For 10 crystals that contain barium we collect here the band gaps, obtained from calculations with TPSS in Quantum ESPRESSO. These calculations start from structures previously relaxed with PBEsol. The mean atomic mass column needs no calculation, since it is fixed by the formula of each crystal.

| crystal | structure | mean atomic mass (u) | band gap (eV) |
|---|---|---|---|
| BaBC7 | Amm2 | 26 | 0.000 |
| BaCa2Ti3O9 | Cmmm | 34 | 2.068 |
| BaCaTi2O6 | P4/mmm | 37 | 2.094 |
| BaSrTi2O6 | P4/mmm | 42 | 2.070 |
| Ba2TiMnO6 | P4/mmm | 47 | 0.000 |
| BaSrCa8 | P4/m | 55 | 0.000 |
| BaZrO3 | cubic perovskite | 55 | 3.404 |
| Ba2HfTiO6 | Pmm2 | 60 | 2.584 |
| BaS2 | I4/mmm | 67 | 1.343 |
| BaO | rock salt | 77 | 2.036 |

In this table, the band gap and the mean atomic mass show no clear relation to each other. If we separate out the 7 crystals that contain oxygen, their mean band gap comes to 2.037 eV, while the rest average 0.448 eV. Compare BaSrTi2O6 and BaO: the band gap is 2.070 eV and 2.036 eV, nearly identical, whereas the mean atomic mass is 42 u and 77 u.